### Computed values: estimated Vickers hardness, Poisson's ratio, mean nearest-neighbour distance and bulk modulus of crystals that contain germanium

LAMMPS was used with Tersoff to calculate the estimated Vickers hardness, Poisson's ratio, mean nearest-neighbour distance and bulk modulus of 16 crystals that contain germanium. The table gives the results.

```
crystal	structure	estimated Vickers hardness (GPa)	Poisson's ratio	mean nearest-neighbour distance (Å)	bulk modulus (GPa)
SiGe9	R3m	8.7	0.202	2.433	77.8
SiGe3	P-4m2	8.7	0.213	2.416	80.9
SiGe	wurtzite	8.6	0.230	2.400	86.3
SiGe	Pm	8.5	0.233	2.381	86.3
SiGe	P3m1	8.4	0.234	2.386	86.2
SiGe	Imm2	8.4	0.235	2.377	86.2
Si5Ge3	P-43m	8.4	0.242	2.375	89.0
Si7Ge5	Cm	8.4	0.240	2.375	88.1
Si9Ge5	R3m	8.3	0.245	2.378	89.5
Si3Ge	P-4m2	8.2	0.253	2.367	91.9
Si7Ge3	R3m	8.1	0.252	2.369	90.7
Si9Ge	Imm2	8.0	0.267	2.356	95.4
Si9Ge	R3m	8.0	0.267	2.356	95.4
Si11Ge	Cm	7.9	0.268	2.354	95.8
Si13Ge	Cm	7.9	0.269	2.354	96.1
SiGe7	Amm2	6.4	0.252	2.425	70.7
```

The Poisson's ratio tends to fall as the estimated Vickers hardness rises. It is mostly lower where the estimated Vickers hardness is higher. Check Si9Ge (Imm2) and SiGe7 for yourself. Si9Ge (Imm2) has the higher estimated Vickers hardness (8.0 GPa, against 6.4 GPa for SiGe7), yet its Poisson's ratio (0.267) is higher than that of SiGe7 (0.252).